Table of minimum direct gap and electron affinity: films with (010) faces that contain sulfur

Calculated with LDA in SIESTA, the minimum direct gap and electron affinity of 11 films with (010) faces that contain sulfur are collected in the table below. The crystal structures were relaxed beforehand with PBEsol.

| crystal | crystal structure | film | minimum direct gap (eV) | electron affinity (eV) |
|---|---|---|---|---|
| Ge2TeS(010) | Cm | 6.0 Å | 0.692 | 4.359 |
| Li2ScBiS4(010) | C2/m | 3.8 Å | 2.758 | 3.006 |
| Cu2SnS3(010) | Cc | 11.4 Å | 0.196 | 4.908 |
| Mg2SeS(010) | Pmmn | 16.0 Å | 2.155 | 3.289 |
| Zn2SeS(010) | Cm | 3.9 Å | 3.413 | 2.859 |
| AgBi2S3Cl(010) | P2_1/m | 7.9 Å | 0.905 | 4.427 |
| Hg4TeSeS2(010) | Cm | 8.6 Å | 0.937 | 4.456 |
| Pb5SeS4(010) | Immm | 5.9 Å | 1.373 | 3.226 |
| NaLiS2(010) | C2/m | 4.6 Å | 2.002 | 3.462 |
| ZnCd3Se2S2(010) | Cm | 4.1 Å | 2.592 | 3.575 |
| Ge3TeSeS(010) | Cm | 7.9 Å | 0.833 | 4.284 |

As the minimum direct gap increases, the electron affinity mostly decreases. The tendency fails for ZnCd3Se2S2(010) and Pb5SeS4(010). Although ZnCd3Se2S2(010) has the larger minimum direct gap, 2.592 eV against 1.373 eV, its electron affinity of 3.575 eV is larger than the 3.226 eV of Pb5SeS4(010).